### Calculated minimum direct gap and mean nearest-neighbour distance of single layers

The table lists the minimum direct gap and mean nearest-neighbour distance of 10 single layers. All values were calculated with rSCAN in VASP 6.6.1.

| crystal | minimum direct gap (eV) | mean nearest-neighbour distance (Å) |
|---|---|---|
| HfS2 | 2.43 | 2.538 |
| PtS2 | 2.16 | 2.388 |
| CuCl | 1.96 | 2.378 |
| InTe | 1.85 | 2.826 |
| Si3C5 | 1.37 | 1.582 |
| InBiTe2Se | 1.18 | 2.964 |
| BiSbTe3 | 1.17 | 3.068 |
| ZrTe2 | 1.04 | 2.932 |
| CdBiSbTe4 | 1.04 | 3.031 |
| GeBi2Te3Se | 0.61 | 2.989 |

The mean nearest-neighbour distance is largest for BiSbTe3, with 3.068 Å. It is smallest for Si3C5, with 1.582 Å. A larger mean nearest-neighbour distance usually goes with a smaller minimum direct gap here. This is a tendency, not a strict rule. HfS2 has a larger mean nearest-neighbour distance than Si3C5, at 2.538 Å against 1.582 Å. Yet its minimum direct gap is larger, at 2.43 eV against 1.37 eV. One more exception comes from BiSbTe3 and GeBi2Te3Se. Although the mean nearest-neighbour distance of BiSbTe3 is larger at 3.068 Å, compared with 2.989 Å for GeBi2Te3Se, the minimum direct gap of BiSbTe3 is larger at 1.17 eV, compared with 0.61 eV for GeBi2Te3Se.